## Table of outward shift of the neighbours and defect formation energy for point defects in crystals that contain selenium

The following table gives outward shift of the neighbours and defect formation energy for 16 point defects in crystals that contain selenium. Each value is a calculated one. The method is rev-vdW-DF2, and the program is VASP.

```
crystal      crystal structure                                                                               defect  mean outward shift of neighbours (Å)  defect formation energy (eV)
Ge4TeSe2S                   Pm                                                   Te-on-S antisite, cell of 32 atoms                                  0.25                          0.67
Sb4Se3S3                P2_1/m                                  Sb vacancy (next to 5 S and 1 Se), cell of 39 atoms                                  0.08                          2.93
W2Mo2SeS7                 P3m1                                   W vacancy (next to 3 S and 3 Se), cell of 35 atoms                                 -0.03                          5.10
HfPtSe4                  P-3m1                                   Pt-on-Se antisite (next to 3 Hf), cell of 24 atoms                                 -0.10                          1.48
ZrSeS                     P3m1                                                          S vacancy, cell of 26 atoms                                  0.33                          3.58
Mo2Te3Se                  P3m1                                 Mo vacancy (next to 3 Se and 3 Te), cell of 23 atoms                                 -0.04                          3.61
Mo4Te3Se3S2               P3m1                                            S vacancy (site 2 of 2), cell of 35 atoms                                  0.08                          3.57
W2Se3S                    P3m1                                     W-on-Se antisite (site 3 of 3), cell of 24 atoms                                 -0.09                          5.85
NbW3Se8                   Pmm2                                            W vacancy (site 3 of 3), cell of 23 atoms                                  0.04                          3.44
ZnSnSeS                    R3m                                                         Se vacancy, cell of 27 atoms                                 -0.24                          1.91
Ga4SeS3                   P3m1  S vacancy (site 1 of 3), −0.8% biaxial strain in the (0001) plane, cell of 31 atoms                                 -0.16                          3.04
W4TeSe7                   P3m1                                           Se vacancy (site 6 of 7), cell of 35 atoms                                 -0.08                          3.21
CdPbSeS                    R3m                                                          S vacancy, cell of 27 atoms                                 -0.01                          2.57
Mo4Se3S5                  P3m1                                            S vacancy (site 5 of 5), cell of 35 atoms                                  0.00                          3.29
TiSn2Se2S4                P3m1                                          Se vacancy (next to 3 Ti), cell of 35 atoms                                  0.25                          2.12
NiTeSe                    P3m1                                                         Te vacancy, cell of 26 atoms                                  0.09                          1.43
```

The defect formation energy ranges from 0.67 eV for the Te-on-S antisite in Ge4TeSe2S to 5.85 eV for the W-on-Se antisite in W2Se3S. The outward shift of the neighbours and the defect formation energy appear unrelated in this table. Crystals that contain tungsten number 4. On average their defect formation energy is 4.40 eV, against 2.52 eV for the others. All defects are neutral, and their energies refer to exchange of atoms with the pure elements.